Maximum atomic spin moment, density of states near the Fermi level and maximum atomic orbital moment for a set of crystals of three elements

We ran PBEsol+SOC calculations in VASP for 8 crystals of three elements and report their maximum atomic spin moment, density of states near the Fermi level and maximum atomic orbital moment in the following table. The relaxation of the structures was carried out with r2SCAN, before the calculations reported here.

<table>
<tr><th>crystal</th><th>structure</th><th>max. spin moment of an atom (μB)</th><th>DOS within 0.2 eV of the Fermi level (states/eV per atom)</th><th>max. orbital moment of an atom (μB)</th></tr>
<tr><td>CdCoO2</td><td>P4/nmm</td><td>2.570</td><td>0.77</td><td>0.248</td></tr>
<tr><td>LiNiO2</td><td>R-3m</td><td>0.730</td><td>0.55</td><td>0.061</td></tr>
<tr><td>NiCuO2</td><td>R-3m</td><td>0.768</td><td>0.55</td><td>0.061</td></tr>
<tr><td>NiAuO2</td><td>R-3m</td><td>0.743</td><td>0.56</td><td>0.059</td></tr>
<tr><td>MnRhSb</td><td>half-Heusler</td><td>3.534</td><td>0.67</td><td>0.029</td></tr>
<tr><td>SrCuO2</td><td>Cmcm</td><td>0.175</td><td>0.72</td><td>0.020</td></tr>
<tr><td>Sr2MnO3</td><td>Immm</td><td>3.206</td><td>0.18</td><td>0.019</td></tr>
<tr><td>BaRuO3</td><td>cubic perovskite</td><td>1.050</td><td>0.61</td><td>0.009</td></tr>
</table>

Of all entries, CdCoO2 has the highest density of states near the Fermi level (0.77 states/eV per atom), while Sr2MnO3 has the lowest (0.18 states/eV per atom). The maximum atomic orbital moment does not follow the density of states near the Fermi level in any clear way in this set.